The table below gives the maximum gap near the Fermi level and distance to the site's neighbours of 15 point defects in crystals that contain gallium, calculated with PBE+D3(BJ) in GPAW.

\begin{tabular}{lrrrr}
\hline
crystal & crystal structure & defect & max. gap near the Fermi level (eV) & mean distance to neighbours (Å) \\
\hline
Ga4Se3S & P3m1 & 25\% Zn, +2\% biaxial strain in the (0001) plane & 0.5 & 2.338 \\
Ga3InS4 & P3m1 & Zn-doped, cell of 32 atoms & 1.0 & 2.367 \\
Ga2TeSe & P-6m2 & S-doped, cell of 32 atoms & 0.4 & 2.390 \\
GaSBr & Pmmn & Se-doped, cell of 24 atoms & 0.9 & 2.496 \\
GaInS2 & P-6m2 & Sn-doped, cell of 32 atoms & 0.7 & 2.570 \\
GaS & P6\_3/mmc & Cl-doped, cell of 32 atoms & 0.9 & 2.586 \\
GaIn3Se2S2 & R3m & As-doped, cell of 32 atoms & 0.3 & 2.614 \\
Ga4SeS3 & Cm & Hg-doped, cell of 32 atoms & 0.9 & 2.615 \\
Ga2SeS & R3m & Te-doped, cell of 28 atoms & 1.1 & 2.648 \\
GaInSeS & P-6m2 & Hg-doped, cell of 32 atoms & 0.4 & 2.706 \\
GaInTeSe & R3m & Sb-doped, −2.4\% biaxial strain in the (0001) plane, cell of 28 atoms & 0.4 & 2.758 \\
Ga4TeSe2S & P3m1 & Sn-doped, cell of 32 atoms & 0.3 & 2.758 \\
GaSe & P-6m2 & I-doped, −0.75\% biaxial strain in the (0001) plane, cell of 32 atoms & 0.8 & 2.788 \\
GaCuI4 & C2/m & 25\% Si & 1.2 & 2.880 \\
Ga2In2TeSe3 & P3m1 & I-doped, cell of 32 atoms & 0.3 & 2.961 \\
\hline
\end{tabular}

There is no evident connection here between maximum gap near the Fermi level and distance to the site's neighbours.